### Overview of mean nearest-neighbour distance and work function for films with (110) faces

The table below gives the mean nearest-neighbour distance and work function of 9 films with (110) faces, all calculated with PBEsol in Quantum ESPRESSO 7.5.

```json
[
  {"crystal": "LaO(110)", "crystal structure": "rock salt", "film": "9.0 Å", "mean nearest-neighbour distance (Å)": 2.4571, "work function (eV)": 2.6},
  {"crystal": "ZrSi(110)", "crystal structure": "Cmcm", "film": "3.5 Å", "mean nearest-neighbour distance (Å)": 2.5441, "work function (eV)": 3.1},
  {"crystal": "LiCdAg2(110)", "crystal structure": "P4/mmm", "film": "9.1 Å", "mean nearest-neighbour distance (Å)": 2.7530, "work function (eV)": 3.8},
  {"crystal": "AlRe2B2(110)", "crystal structure": "Cmmm", "film": "8.8 Å", "mean nearest-neighbour distance (Å)": 2.0808, "work function (eV)": 4.9},
  {"crystal": "CrFeNiCu(110)", "crystal structure": "P4mm", "film": "3.4 Å", "mean nearest-neighbour distance (Å)": 2.3420, "work function (eV)": 4.7},
  {"crystal": "RuO2(110)", "crystal structure": "I4_1/amd", "film": "6.7 Å", "mean nearest-neighbour distance (Å)": 1.9067, "work function (eV)": 4.7},
  {"crystal": "MnBe2Co(110)", "crystal structure": "Heusler", "film": "3.7 Å", "mean nearest-neighbour distance (Å)": 2.2231, "work function (eV)": 4.7},
  {"crystal": "MnPd(110)", "crystal structure": "CsCl type", "film": "13.0 Å", "mean nearest-neighbour distance (Å)": 2.6279, "work function (eV)": 4.6},
  {"crystal": "Mn2CoAu(110)", "crystal structure": "P4/mmm", "film": "6.3 Å", "mean nearest-neighbour distance (Å)": 2.5061, "work function (eV)": 4.6}
]
```

On the whole, crystals with a larger mean nearest-neighbour distance have a smaller work function, though not without exceptions. The trend breaks down for MnPd(110) and LaO(110). Although MnPd(110) has the larger mean nearest-neighbour distance of the two (2.6279 Å and 2.4571 Å), its work function is larger than that of LaO(110) (4.6 eV and 2.6 eV). AlRe2B2(110) has the largest work function in the table, at 4.9 eV, and LaO(110) the smallest, at 2.6 eV.